# Exercise: outward shift of the neighbours and maximum shift of a host atom across point defects in crystals that contain carbon

In this exercise we work with 18 point defects in crystals that contain carbon, whose outward shift of the neighbours and maximum shift of a host atom were computed at the PBEsol level in VASP.

| crystal | crystal structure | defect | mean outward shift of neighbours (Å) | max. shift of a host atom (Å) |
|---|---|---|---|---|
| SiC | P6_3mc | Si-on-C antisite (site 1 of 3), cell of 48 atoms | 0.2 | 0.312 |
| Hf2MoSiC4 | P3m1 | Si-on-Mo antisite, cell of 32 atoms | -0.1 | 0.148 |
| Si3Ge2SnC2 | P3m1 | Ge-on-Sn antisite, cell of 32 atoms | -0.1 | 0.143 |
| MgZrInC | P-6m2 | Mg-on-In antisite (next to 6 In and 6 Zr), cell of 32 atoms | 0.0 | 0.030 |
| Ta2VC3 | P-3m1 | V-on-Ta antisite, cell of 24 atoms | 0.0 | 0.124 |
| SnC | wurtzite | Sn vacancy, cell of 35 atoms | 0.2 | 0.211 |
| Si3Ge2Sn2C3 | R3m | Si vacancy (site 3 of 3), cell of 29 atoms | -0.4 | 0.439 |
| TiSi4C5 | R3m | C vacancy (site 3 of 5), cell of 39 atoms | 0.0 | 0.215 |
| VGaC2 | R3m | Ga-on-V antisite, cell of 28 atoms | 0.1 | 0.141 |
| TaNbC2 | P-6m2 | Ta-on-Nb antisite, cell of 32 atoms | 0.0 | 0.012 |
| GeSiC2 | P3m1 | Ge-on-C antisite (next to 4 Si), cell of 32 atoms | 0.2 | 0.303 |
| Nb2PC | P6_3/mmc | P-on-C antisite, cell of 32 atoms | 0.2 | 0.163 |
| Si4SnC5 | P3m1 | C vacancy (site 2 of 5), cell of 29 atoms | -0.1 | 0.164 |
| CsB3C5 | Amm2 | C-on-B antisite (next to 2 B and 1 C), cell of 36 atoms | -0.1 | 0.191 |
| TiTaAlC | P-3m1 | C vacancy (next to 6 Ta), cell of 31 atoms | 0.0 | 0.030 |
| Si2GeC | P6_3mc | Ge-on-C antisite, cell of 32 atoms | 0.3 | 0.393 |
| MgCN2 | R-3m | Mg vacancy, cell of 31 atoms | 0.2 | 0.172 |
| WSiC2 | R3m | C-on-Si antisite, cell of 28 atoms | -0.3 | 0.346 |

The maximum shift of a host atom ranges from 0.012 Å for the Ta-on-Nb antisite in TaNbC2 up to 0.439 Å for the Si vacancy in Si3Ge2Sn2C3. Comparing maximum shift of a host atom with outward shift of the neighbours row by row, no consistent pattern appears.